# Calculated change in volume per atom and distance to the site's neighbours for point defects in crystals that contain tin

Calculations with LDA, run in CP2K, gave the change in volume per atom and distance to the site's neighbours of 13 point defects in crystals that contain tin, which are listed in the table.

```
crystal      crystal structure                      defect  change in volume (%)  mean distance to neighbours (Å)
SiGe3Sn2                  P3m1  Sb-doped, cell of 24 atoms                  2.42                            2.704
MgSnTeS                    R3m  Se-doped, cell of 52 atoms                  0.40                            2.741
ZnSnP2                   I-42d                      10% Te                  2.50                            2.772
Si2Ge2SnC                 P3m1  Sb-doped, cell of 24 atoms                  2.01                            2.575
TiSnSeS3                  P3m1  Zr-doped, cell of 24 atoms                  0.13                            2.528
AgSnSe2                   R-3m                      25% Ti                 -2.33                            2.632
GeSn                      P3m1  Mn-doped, cell of 32 atoms                 -1.68                            2.467
Si3Sn                     P3m1  Sb-doped, cell of 36 atoms                 -0.06                            2.551
TiSnSe4                  P-3m1                      25% Bi                  4.61                            3.250
Cd2Sn2Sb3P                  C2                    12.5% Bi                  2.18                            2.947
Si2GeSn                    R3m   B-doped, cell of 28 atoms                 -3.03                            2.193
SnSb2Te2Se2               R-3m  Ga-doped, cell of 28 atoms                 -1.50                            2.770
Si3Ge2Sn                  P3m1                    16.7% Pb                  0.30                            2.561
```

The largest change in volume per atom in the table was found for TiSnSe4 with 25% Bi (4.61 %), the smallest change in volume per atom for B-doped Si2GeSn (-3.03 %). The change in volume per atom and the distance to the site's neighbours mostly rose together: crystals with a larger change in volume per atom generally showed a larger distance to the site's neighbours. Against this tendency, Sb-doped Si2Ge2SnC had a larger change in volume per atom than Ga-doped SnSb2Te2Se2 (2.01 % against -1.50 %) but a distance to the site's neighbours that was smaller (2.575 Å against 2.770 Å). A further deviation appeared when Zr-doped TiSnSeS3 was compared with AgSnSe2 with 25% Ti. The distance to the site's neighbours of Zr-doped TiSnSeS3 came out smaller (2.528 Å against 2.632 Å), although Zr-doped TiSnSeS3 had the larger change in volume per atom (0.13 % against -2.33 %).